# Computed density, formation energy and minimum direct gap of crystals that contain oxygen

In this experiment 11 crystals that contain oxygen were calculated with r2SCAN+D3(BJ)-ATM in the unnamed plane-wave code, and their density, formation energy and minimum direct gap are set out below.

| crystal | density (g/cm³) | formation energy (eV/atom) | minimum direct gap (eV) |
|---|---|---|---|
| Mg3Zn2O5 (I4/mmm) | 5.013 | −2.4365 | 4.000 |
| H3C4O (P2_1/c) | 1.390 | −0.1694 | 2.947 |
| LaAl2BiO6 (P4/mmm) | 7.752 | −2.9524 | 3.807 |
| LaAgO2 (P6_3/mmc) | 5.998 | −2.3730 | 3.414 |
| SrHfO3 (Pnma) | 7.685 | −3.6962 | 4.791 |
| ScAlO3 (R3c) | 4.112 | −3.5756 | 5.400 |
| Ga2O3 (R3m) | 6.141 | −2.0320 | 2.747 |
| HfZn2SiO6 (R3) | 7.269 | −2.6000 | 4.222 |
| Sr2HfSnO6 (Fm-3m) | 6.951 | −3.0994 | 4.927 |
| YCuO2 (R-3m) | 5.036 | −2.6098 | 2.951 |
| NaMgBO3 (C2/c) | 3.001 | −2.6504 | 4.689 |

On the whole, the minimum direct gap is smaller where the formation energy is higher. The tendency fails for Mg3Zn2O5 relative to YCuO2: the formation energy is higher for Mg3Zn2O5 (−2.4365 eV/atom, as against −2.6098 eV/atom), whereas the minimum direct gap is larger (4.000 eV, as against 2.951 eV). HfZn2SiO6 and LaAl2BiO6 likewise depart from the tendency. With −2.6000 eV/atom against −2.9524 eV/atom, HfZn2SiO6 has the higher formation energy, but its minimum direct gap (4.222 eV) is larger than that of LaAl2BiO6 (3.807 eV).